Calculated maximum atomic spin moment and gap between filled and empty levels of point defects in crystals that contain germanium

We calculate the maximum atomic spin moment and gap between filled and empty levels of 11 point defects in crystals that contain germanium. We use HSEsol and run the calculations in VASP. The table below shows the results. All structures are first relaxed with PBEsol. Only then do we compute the values.

```
crystal	crystal structure	defect	max. spin moment of an atom (μB)	gap between filled and empty levels (eV)
CrGeTe3	–	25% Al, sheet	3.380	1.2
SiGeO4	Pmmm	25% Fe	1.811	1.8
Si3Ge3N8	Pm	6.25% C	0.394	1.9
GeO2	P3_221	16.7% Al	0.355	0.7
TiGeN2O	Cm	8.33% C	0.346	1.6
Si5GeN8	Pm	20% Al	0.333	0.0
SiGeN2O	P2_1	12.5% S	0.318	1.5
Si2GeN4	P2_1/m	In-doped, cell of 28 atoms	0.272	0.0
Rb2GeS3	C2/m	16.7% Br	0.250	0.9
SiGe2Sn3N8	Pm	In-doped, cell of 28 atoms	0.237	0.0
Si2GeO6	C2	In-doped, cell of 36 atoms	0.174	0.0
```

The table shows a trend. The maximum atomic spin moment is usually larger in crystals whose gap between filled and empty levels is larger. An exception is SiGeN2O with 12.5% S against GeO2 with 16.7% Al: SiGeN2O with 12.5% S has the larger gap between filled and empty levels of the two (1.5 eV against 0.7 eV), yet its maximum atomic spin moment of 0.318 μB is smaller than that of GeO2 with 16.7% Al (0.355 μB). CrGeTe3 with 25% Al has the largest maximum atomic spin moment in the table, at 3.380 μB. In-doped Si2GeO6 has the smallest, at 0.174 μB. Group the crystals. Those that contain nitrogen (6 of them) average 0.317 μB in maximum atomic spin moment. The remaining ones average 1.194 μB.